## Comparison of crystals of space group R3m that contain carbon by calculated Fermi velocity and density of states near the Fermi level

Listed below are the Fermi velocity and density of states near the Fermi level of 9 crystals of space group R3m that contain carbon, as calculated with r2SCAN in the unnamed plane-wave code. The geometries used here had been obtained beforehand by relaxation with PBEsol. The column of mean atomic masses is given by the formula of each crystal rather than by the calculations.

```
crystal  mean Fermi velocity (×10⁵ m/s)  DOS within 0.2 eV of the Fermi level (states/eV per atom)  mean atomic mass (u)
TiMoC                              2.72                                                      0.666                    52
HfNbCN                             6.92                                                      0.314                    74
TiCrCN                             3.78                                                      0.399                    31
TiTaCN                             7.05                                                      0.316                    64
HfWSiC                             4.05                                                      0.346                   101
ZrHfCO                             7.07                                                      0.264                    74
TaSiC2                             3.79                                                      0.362                    58
WSiC2                              3.48                                                      0.382                    59
ZrHfCN                             8.96                                                      0.226                    74
```

Across the table, a higher Fermi velocity mostly coincides with a lower density of states near the Fermi level. The tendency does not hold for TiCrCN and WSiC2. With a Fermi velocity of 3.78 ×10⁵ m/s, TiCrCN exceeds WSiC2 (3.48 ×10⁵ m/s), but its density of states near the Fermi level, 0.399 states/eV per atom, is higher than that of WSiC2, 0.382 states/eV per atom. Values of the Fermi velocity range from 2.72 ×10⁵ m/s for TiMoC to 8.96 ×10⁵ m/s for ZrHfCN.

Whether all of these crystals can be made is not shown by calculations of this kind, and several exist only on paper.